# Table of surface energy, work function and density of states near the Fermi level, films with (110) faces that contain platinum

Below are the surface energy, work function and density of states near the Fermi level of 16 films with (110) faces that contain platinum, each obtained from a PBEsol calculation in VASP 6.6.1.

```
crystal        crystal structure    film  surface energy (J/m²)  work function (eV)  DOS within 0.2 eV of the Fermi level (states/eV per atom)
Pt2SiGe(110)                P4mm   4.9 Å                   0.81                4.87                                                        0.2
ZnCdPt2(110)              P4/mmm   6.1 Å                   1.56                4.79                                                        0.3
Ga2Pt(110)          antifluorite   8.4 Å                   1.15                4.61                                                        0.4
Zn2NiPt(110)                Pmmm  10.7 Å                   1.60                5.00                                                        0.4
Al4Pt(110)                  I4/m   8.8 Å                   0.76                4.44                                                        0.4
Al2Pt(110)          antifluorite   8.3 Å                   1.50                4.51                                                        0.4
LiMg2Pt(110)             Heusler   4.5 Å                   1.03                3.58                                                        0.5
CuPtO2(110)                 Pmna   9.9 Å                   1.37                5.13                                                        0.6
CoPtSiGe(110)               P4mm   7.0 Å                   1.00                4.96                                                        0.7
Zr2ZnPt(110)                P4mm   9.5 Å                   1.57                4.08                                                        0.7
MnFeNiPt(110)               P4mm   5.7 Å                   2.27                4.80                                                        0.9
Sc2ZnPt(110)             Heusler   6.9 Å                   1.39                3.74                                                        0.9
Fe5Ni4Pt(110)             P4/mmm   3.6 Å                   2.56                4.81                                                        1.1
CoPt(110)                 P4/mmm   3.8 Å                   2.52                5.28                                                        1.6
PtRh(110)                 P4/mmm   7.7 Å                   2.49                5.50                                                        1.6
PdPt(110)                 P4/mmm   9.7 Å                   2.09                5.46                                                        1.8
```

A higher density of states near the Fermi level mostly goes with a higher surface energy in this table. CoPtSiGe(110) has a higher density of states near the Fermi level than ZnCdPt2(110) (0.7 states/eV per atom against 0.3 states/eV per atom). Its surface energy is nevertheless lower: 1.00 J/m² against 1.56 J/m². Likewise, Sc2ZnPt(110) has a higher density of states near the Fermi level than Zn2NiPt(110) (0.9 states/eV per atom, 0.4 states/eV per atom), and still its surface energy of 1.39 J/m² is lower than the 1.60 J/m² found for Zn2NiPt(110).